Here are lattice parameter c, mean nearest-neighbour distance and density for 12 crystals of space group I4_1/amd that contain selenium. Every value was calculated with r2SCAN, using VASP 6.6.1.

```json
[
  {"crystal": "HfSiSe4", "c (Å)": 7.836, "mean nearest-neighbour distance (Å)": 2.347, "density (g/cm³)": 5.913},
  {"crystal": "ZrSiSe4", "c (Å)": 7.832, "mean nearest-neighbour distance (Å)": 2.353, "density (g/cm³)": 4.819},
  {"crystal": "LuVSe4", "c (Å)": 7.545, "mean nearest-neighbour distance (Å)": 2.358, "density (g/cm³)": 5.593},
  {"crystal": "YVSe4", "c (Å)": 7.575, "mean nearest-neighbour distance (Å)": 2.370, "density (g/cm³)": 4.538},
  {"crystal": "HfTiSe4", "c (Å)": 7.919, "mean nearest-neighbour distance (Å)": 2.404, "density (g/cm³)": 5.827},
  {"crystal": "TiSe2", "c (Å)": 10.676, "mean nearest-neighbour distance (Å)": 2.521, "density (g/cm³)": 4.948},
  {"crystal": "ZrSe2", "c (Å)": 11.367, "mean nearest-neighbour distance (Å)": 2.666, "density (g/cm³)": 5.111},
  {"crystal": "InCuSe2", "c (Å)": 10.905, "mean nearest-neighbour distance (Å)": 2.672, "density (g/cm³)": 6.812},
  {"crystal": "LiScSe2", "c (Å)": 11.140, "mean nearest-neighbour distance (Å)": 2.694, "density (g/cm³)": 4.254},
  {"crystal": "LiInSe2", "c (Å)": 11.157, "mean nearest-neighbour distance (Å)": 2.697, "density (g/cm³)": 5.294},
  {"crystal": "InAgSe2", "c (Å)": 11.475, "mean nearest-neighbour distance (Å)": 2.759, "density (g/cm³)": 6.985},
  {"crystal": "LiSbSe2", "c (Å)": 11.466, "mean nearest-neighbour distance (Å)": 2.829, "density (g/cm³)": 5.189}
]
```

For LuVSe4 the lattice parameter c is 7.545 Å, the smallest in the set, whereas InAgSe2 reaches 11.475 Å, the largest. There is a tendency for lattice parameter c and mean nearest-neighbour distance to rise together: where the lattice parameter c is larger, the mean nearest-neighbour distance is usually larger too. Not every crystal follows the trend. For HfSiSe4 the lattice parameter c is 7.836 Å, larger than the 7.545 Å of LuVSe4, and still its mean nearest-neighbour distance (2.347 Å) is smaller than that of LuVSe4 (2.358 Å). Splitting the table, the 3 crystals that contain lithium average 11.254 Å in lattice parameter c, and the others 9.237 Å.